Below are 9 crystals that contain barium with their extinction coefficient at 193 nm, median optical transition energy and refractive index at 589 nm. The values come from calculations with r2SCAN (shifted to the HSE06 gap), run in VASP.

```
crystal              extinction coefficient at 193 nm  median optical transition energy (eV)  refractive index at 589 nm
BaSrBi2O6 (Cm)                                   0.90                                    4.9                        2.64
BaSrSb2O6 (Cm)                                   0.49                                    7.2                        2.58
Ba3AsPS8 (P3m1)                                  1.16                                    7.5                        2.32
BaTa2Bi2O9 (I4/mmm)                              1.40                                    8.0                        2.32
Ba3P2S8 (P-3m1)                                  1.08                                    7.8                        2.28
Ba2TaBiO6 (R-3)                                  1.49                                    8.0                        2.26
BaSrAs2O6 (Cm)                                   0.46                                    9.0                        2.17
Ba3In2O6 (I4/mmm)                                0.39                                    9.2                        2.05
BaHfSb2O8 (P-3m1)                                0.68                                   10.1                        1.79
```

Crystals with a higher refractive index at 589 nm mostly have a lower median optical transition energy. The tendency does not hold for BaTa2Bi2O9 and Ba3P2S8. The refractive index at 589 nm of BaTa2Bi2O9 is higher (2.32, against 2.28 for Ba3P2S8). Its median optical transition energy is higher (8.0 eV, against 7.8 eV). Consider BaSrAs2O6 2.17, BaSrSb2O6 2.58, BaSrBi2O6 2.64. One element goes down a group from each crystal to the next. The refractive index at 589 nm rises every time.